**Point defects in crystals that contain tellurium: outward shift of the neighbours, defect formation energy and maximum shift of a host atom**

Below, 11 point defects in crystals that contain tellurium are listed together with their outward shift of the neighbours, defect formation energy and maximum shift of a host atom. All values were obtained from calculations with PBEsol in the unnamed code.

| crystal | crystal structure | defect | mean outward shift of neighbours (Å) | defect formation energy (eV) | max. shift of a host atom (Å) |
|---|---|---|---|---|---|
| MgAg2GeTe4 | I-42m | Mg-on-Ge antisite, cell of 32 atoms | 0.1 | −0.65 | 0.25 |
| Bi5SbTe9 | – | Bi-on-Te antisite (site 7 of 9), sheet, cell of 30 atoms | −0.1 | 1.17 | 0.12 |
| Pb6Te2Se3S | P3m1 | S-on-Se antisite (site 1 of 3), cell of 48 atoms | −0.1 | 0.02 | 0.07 |
| Sb4Te5Se | Cm | Te vacancy (site 1 of 5), cell of 29 atoms | −0.1 | 1.28 | 0.40 |
| ScSbTe2Se | – | Se-on-Sb antisite, sheet, cell of 35 atoms | 0.3 | 1.48 | 0.27 |
| Bi4Sb2Te9 | – | Bi-on-Sb antisite, sheet, cell of 30 atoms | 0.1 | −0.25 | 0.10 |
| Sn3Te2S | P-3m1 | Te-on-S antisite, cell of 24 atoms | 0.1 | 0.53 | 0.15 |
| Pb7TeSe5S | R3m | Se vacancy (site 1 of 5), cell of 41 atoms | −0.1 | 2.19 | 0.13 |
| Zn5CdTe6 | Cm | Te vacancy (site 5 of 6), cell of 23 atoms | −0.1 | 2.70 | 1.09 |
| Cd5TeSeS3 | R3m | Se-on-S antisite (site 2 of 3), cell of 30 atoms | 0.1 | 0.12 | 0.09 |
| MgZn3TeS3 | P3m1 | Te vacancy, cell of 31 atoms | −0.3 | 2.28 | 0.61 |

The maximum shift of a host atom ranges from 0.07 Å for the S-on-Se antisite in Pb6Te2Se3S to 1.09 Å for the Te vacancy in Zn5CdTe6. A general tendency is observed for the maximum shift of a host atom and the defect formation energy to rise together. The tendency is not followed by the Mg-on-Ge antisite in MgAg2GeTe4 and the Bi-on-Te antisite in Bi5SbTe9. Although the maximum shift of a host atom of the Mg-on-Ge antisite in MgAg2GeTe4 is larger (0.25 Å against 0.12 Å), its defect formation energy is lower than that of the Bi-on-Te antisite in Bi5SbTe9 (−0.65 eV against 1.17 eV). Likewise, the Te vacancy in Sb4Te5Se is found to have a larger maximum shift of a host atom than the Se vacancy in Pb7TeSe5S, 0.40 Å as opposed to 0.13 Å, while its defect formation energy is nevertheless lower, with 1.28 eV for the Te vacancy in Sb4Te5Se and 2.19 eV for the Se vacancy in Pb7TeSe5S.